## Calculated ionisation energy and electron affinity of sheets that contain tin

For 9 sheets that contain tin, the ionisation energy and electron affinity given here were obtained from HSE06 calculations carried out with VASP. The crystal structures used here had been relaxed beforehand with LDA.

```
crystal      ionisation energy (eV)  electron affinity (eV)
ZrSnS4                         7.13                   5.966
Sn2Se3S                        6.57                   5.049
SnSe2                          6.45                   4.954
HfSnSe2S2                      6.22                   6.110
SnO                            5.95                   2.723
Zr2PtSnSe8                     5.88                   4.928
MnSnP2Se4S2                    5.56                   3.733
MnSnP2Se6                      5.46                   3.828
SnSe                           4.86                   3.359
```

Of all the crystals in the table, ZrSnS4 shows the highest ionisation energy (7.13 eV) and SnSe the lowest (4.86 eV). The ionisation energy and the electron affinity tend to rise together: where the ionisation energy is higher, the electron affinity is mostly larger too.

The tendency does not hold for every pair. SnO has the higher ionisation energy (5.95 eV against 5.46 eV for MnSnP2Se6), yet its electron affinity of 2.723 eV is smaller than that of MnSnP2Se6, at 3.828 eV. SnO and Zr2PtSnSe8 have nearly the same ionisation energy, 5.95 eV and 5.88 eV, but clearly different values of the electron affinity, 2.723 eV and 4.928 eV. Averaged over the 4 entries that contain sulfur, the ionisation energy is 6.37 eV, compared with 5.72 eV for the rest.